For each of 9 crystals that contain antimony, the table gives longitudinal speed of sound and shear modulus. The values come from calculations with PBEsol, carried out in VASP.

```
crystal,structure,longitudinal speed of sound (km/s),shear modulus (GPa)
LuYNi2Sb2,P-4m2,4.72,64.7
Al2GaInSb4,Cm,4.17,26.9
In6Sb3As2P,P3m1,3.82,23.6
Sc2SbAs,P4/mmm,5.12,45.1
Al2In3SbP4,Cm,5.08,33.6
NaSbTeSe,P2/m,3.44,19.8
AlIn3SbAs3,P3m1,4.07,24.7
GaHgSbSe,R3m,3.45,22.9
Cd2Si2SbAs3,C2,4.44,29.5
```

Of all entries, Sc2SbAs has the highest longitudinal speed of sound, 5.12 km/s, and NaSbTeSe the lowest longitudinal speed of sound, 3.44 km/s. Crystals with a higher shear modulus tend to have a higher longitudinal speed of sound. Against the trend, LuYNi2Sb2, although its shear modulus (64.7 GPa) is higher than that of Sc2SbAs (45.1 GPa), has a longitudinal speed of sound of 4.72 km/s, which is lower than the 5.12 km/s of Sc2SbAs.